Table of density of states near the Fermi level, mean nearest-neighbour distance and work function for films that contain niobium

For 13 films that contain niobium we give the density of states near the Fermi level, mean nearest-neighbour distance and work function. All values were computed with PBEsol using VASP.

```
crystal,crystal structure,film,DOS within 0.2 eV of the Fermi level (states/eV per atom),mean nearest-neighbour distance (Å),work function (eV)
TaNbC2(11-20),P-6m2,3.7 Å,0.308,2.085,4.04
NbO2(100),C2/m,18.4 Å,0.336,1.918,2.85
NbSbF(11-20),R3m,4.6 Å,0.369,2.342,3.79
TiNbSi4(100),Pmma,5.4 Å,0.435,2.478,4.59
Hf2NbN3(001),Immm,14.2 Å,0.444,2.185,3.56
Ta2Nb2CN3(010),C2/m,4.5 Å,0.666,2.024,4.13
NbVS4(100),Cmmm,12.3 Å,0.700,2.322,5.09
NbW(010),Cmmm,9.1 Å,0.848,2.715,4.70
NbPt2(001),Immm,8.5 Å,1.097,2.757,5.29
Nb4CoSi(101),P4/mcc,5.8 Å,1.123,2.499,4.07
TaNbMo2(110),Heusler,6.8 Å,1.145,2.728,4.69
Ta5Nb(100),P2/m,8.5 Å,1.271,2.694,3.90
TiNb(110),I4_1/amd,9.1 Å,1.567,2.681,4.58
```

Crystals with a higher density of states near the Fermi level mostly have a larger mean nearest-neighbour distance as well. TiNb(110) and NbPt2(001) go against this: TiNb(110) has the higher density of states near the Fermi level (1.567 states/eV per atom against 1.097 states/eV per atom), yet its mean nearest-neighbour distance is smaller (2.681 Å against 2.757 Å). NbPt2(001) has the largest mean nearest-neighbour distance in the table (2.757 Å) and NbO2(100) the smallest (1.918 Å).